For 11 crystals that contain zirconium I computed minimum direct gap, effective electron mass and volume per atom at the PBEsol level in VASP. The table gives the values.

```
crystal     structure  minimum direct gap (eV)  electron mass (mₑ)  volume per atom (Å³)
Ca2ZrSnS6      P2_1/c                      0.7                 0.5                21.647
ZrSn3C4         P-43m                      2.1                 0.4                16.067
ZrHfPb2O6        I4/m                      2.2                 0.3                13.802
Zr2SnPb3O9       P4mm                      2.6                 0.3                14.194
SrZrHfPbO6      F-43m                      3.1                 0.4                13.987
Zr2GeSnO8         I-4                      3.6                 0.6                10.925
Zr2HfSiO8          Cm                      3.7                 0.9                12.715
Ca2ZrHfO6      P4/mmm                      3.7                 0.5                13.598
CaZrO3         I4/mcm                      3.7                 0.9                13.029
Zr2SiGeO8          P3                      4.7                 0.8                23.986
ZrSi3O8            C2                      5.3                 0.7                17.947
```

Of all the crystals, Zr2SiGeO8 has the largest volume per atom, at 23.986 Å³, and Zr2GeSnO8 has the smallest, at 10.925 Å³. No clear connection between the volume per atom and the effective electron mass shows up in these results.